Listed below are 10 crystals that contain zirconium together with their mean nearest-neighbour distance and density, as calculated with HISS in the unnamed code. Unlike the other columns, the mean atomic mass is not calculated but read off from the formula.

| crystal | structure | mean nearest-neighbour distance (Å) | density (g/cm³) | mean atomic mass (u) |
|---|---|---|---|---|
| Zr3Ag | I4/mmm | 3.042 | 7.33 | 95 |
| ZrMnIrGe | F-43m | 2.674 | 11.59 | 103 |
| ZrTiSi | P-62m | 2.651 | 5.35 | 56 |
| Zr2HfAlN | Cmcm | 2.374 | 7.83 | 80 |
| Zr3C2N | I4/mmm | 2.309 | 6.89 | 52 |
| ZrHfTiAlN | Pmma | 2.306 | 7.54 | 72 |
| ZrHf2N | Cmmm | 2.229 | 10.87 | 116 |
| BaSrZr2O6 | Imm2 | 2.193 | 5.90 | 50 |
| ZrTi2C3 | Immm | 2.177 | 5.65 | 37 |
| ZrTiV2O8 | P1 | 1.835 | 4.93 | 31 |

The density spans a range from 4.93 g/cm³ for ZrTiV2O8 to 11.59 g/cm³ for ZrMnIrGe. On the whole, the mean atomic mass is higher in crystals whose density is higher, although not in every case.

A counterexample is provided by BaSrZr2O6 and ZrTiSi. With a density of 5.90 g/cm³, BaSrZr2O6 lies above ZrTiSi at 5.35 g/cm³, but its mean atomic mass, at 50 u, is lower than the 56 u found for ZrTiSi. Density is the mean atomic mass divided by the volume per atom. For ZrTiSi the heavier atoms are outweighed by the larger volume, 17.300 Å³ compared with 14.177 Å³ for BaSrZr2O6, and so ZrTiSi is less dense. For the 4 crystals that contain titanium, the density averages 5.87 g/cm³. The other crystals in the table average 8.40 g/cm³.